For each of the 14 crystals of space group Pmm2 that contain phosphorus below, the lattice parameter a and formation energy were calculated with SevenNet-0, using SevenNet. These calculations say nothing about whether every crystal listed can be made, and some of them exist only on paper.

<table>
<tr><th>crystal</th><th>a (Å)</th><th>formation energy (eV/atom)</th></tr>
<tr><td>Al2In2SbAs2P</td><td>4.227</td><td>-0.30</td></tr>
<tr><td>Ga2In2SbAsP2</td><td>4.109</td><td>-0.22</td></tr>
<tr><td>AlGaSbP</td><td>4.107</td><td>-0.29</td></tr>
<tr><td>AlInAsP</td><td>4.095</td><td>-0.39</td></tr>
<tr><td>Ga2SbP</td><td>4.085</td><td>-0.23</td></tr>
<tr><td>AlGa3Sb2P2</td><td>4.060</td><td>-0.26</td></tr>
<tr><td>AlBiAsP</td><td>4.047</td><td>-0.17</td></tr>
<tr><td>La2Ga2SbAsP2</td><td>4.004</td><td>-0.50</td></tr>
<tr><td>Lu2Ga2SbAsP2</td><td>3.987</td><td>-0.51</td></tr>
<tr><td>ScAlAsP</td><td>3.952</td><td>-0.71</td></tr>
<tr><td>Al3BAs2P2</td><td>3.713</td><td>-0.34</td></tr>
<tr><td>Ta3Nb3As2P4</td><td>3.403</td><td>-0.79</td></tr>
<tr><td>TaNbAsP</td><td>3.363</td><td>-0.74</td></tr>
<tr><td>TaNbP2</td><td>3.335</td><td>-0.92</td></tr>
</table>

AlBiAsP has the highest formation energy in the table, at -0.17 eV/atom, while TaNbP2 has the lowest, at -0.92 eV/atom. As a rule, though not always, a higher formation energy comes with a larger lattice parameter a. Compare AlBiAsP and Al2In2SbAs2P: the formation energy is higher for AlBiAsP (-0.17 eV/atom as opposed to -0.30 eV/atom), yet the lattice parameter a of AlBiAsP is smaller, at 4.047 Å against 4.227 Å. Among the 3 crystals that contain niobium, the formation energy averages -0.82 eV/atom. Among the remaining crystals it averages -0.36 eV/atom.